Selected silicon-doped crystals: calculated distance to the site's neighbours and change in volume per atom

Values of distance to the site's neighbours and change in volume per atom are given for 7 silicon-doped crystals. They were obtained from PBE+D3 calculations run in CP2K.

```
crystal     crystal structure                                                             defect  mean distance to neighbours (Å)  change in volume (%)
Ge2SnN4                  Imma                                         Si-doped, cell of 28 atoms                             2.12                   7.7
AlGa2Sb2As               Imm2                                         Si-doped, cell of 30 atoms                             2.42                  -2.0
Al3Ga2As5                 R3m                                         Si-doped, cell of 30 atoms                             2.43                   0.0
Ga3Sb2As                I-4m2                                         Si-doped, cell of 30 atoms                             2.45                  -0.6
Al2PN                    R-3m                                         Si-doped, cell of 28 atoms                             2.46                   7.4
AlBAs2                    R3m                                         Si-doped, cell of 28 atoms                             2.47                   3.3
In2AsP                   C222  Si-doped, +1% biaxial strain in the (110) plane, cell of 32 atoms                             2.58                  -0.5
```

No clear relation between distance to the site's neighbours and change in volume per atom appears in this table.